# Table: density and volume per atom of crystals of space group P3m1

Runs in VASP with PBEsol gave the density and volume per atom of the 9 crystals of space group P3m1 listed in the table.

<table>
<tr><th>crystal</th><th>density (g/cm³)</th><th>volume per atom (Å³)</th></tr>
<tr><td>Sr3CaMg8</td><td>2.315</td><td>29.731</td></tr>
<tr><td>TiAl3Pt</td><td>6.323</td><td>17.012</td></tr>
<tr><td>Ge7Sn</td><td>5.378</td><td>24.204</td></tr>
<tr><td>Ni5Pt3Si4</td><td>11.169</td><td>12.278</td></tr>
<tr><td>Ti2NiMo3</td><td>8.208</td><td>14.912</td></tr>
<tr><td>Si3Ge2C5</td><td>4.350</td><td>11.055</td></tr>
<tr><td>SrMgCuBi2</td><td>6.902</td><td>28.554</td></tr>
<tr><td>MgZn4CdO6</td><td>5.463</td><td>12.520</td></tr>
<tr><td>HfTi2SiC4</td><td>5.682</td><td>12.798</td></tr>
</table>

The density and the volume per atom did not follow each other in any clear way here. To get density in g/cm³, the mean atomic mass (in u) was divided by the volume per atom (in Å³) and the result multiplied by 1.6605. At the top of the range for volume per atom stood Sr3CaMg8 with 29.731 Å³, and at the bottom stood Si3Ge2C5 with 11.055 Å³.